**Worked example: volume per atom and net spin moment per atom of crystals that contain manganese**

For 9 crystals that contain manganese, the volume per atom and net spin moment per atom are given in the following table. The values were obtained from calculations with r2SCAN in VASP 6.6.1. The column of mean atomic mass was not produced by the calculations. It is simply worked out from the formula.

| crystal | volume per atom (Å³) | mean atomic mass (u) | net moment per atom (μB) |
|---|---|---|---|
| Mn3Sn (Fm-3m) | 16.257 | 70.9 | 2.7 |
| Mn2Co4PbSb (P4/mmm) | 13.625 | 84.3 | 1.4 |
| MnCoSi (Pnma) | 12.002 | 47.3 | 1.3 |
| MnGaNi2 (Heusler) | 11.995 | 60.5 | 1.2 |
| MnNi6Sn (Fm-3m) | 11.969 | 65.7 | 0.8 |
| MnFeNi9Pt (Amm2) | 11.350 | 69.5 | 1.1 |
| Mn2CrO4 (C2/c) | 10.848 | 32.3 | 0.3 |
| NaMnO2 (C2/m) | 10.757 | 27.5 | 1.0 |
| MnO2 (P4_2nm) | 9.203 | 29.0 | 0.0 |

- The largest volume per atom in the table is found for Mn3Sn (16.257 Å³), and the smallest volume per atom for MnO2 (9.203 Å³).
- A larger net spin moment per atom mostly goes with a larger volume per atom in this table, but not in every case.
- The trend does not hold everywhere. Compared with MnNi6Sn, MnFeNi9Pt has a larger net spin moment per atom (1.1 μB against 0.8 μB), but its volume per atom is smaller (11.350 Å³ against 11.969 Å³).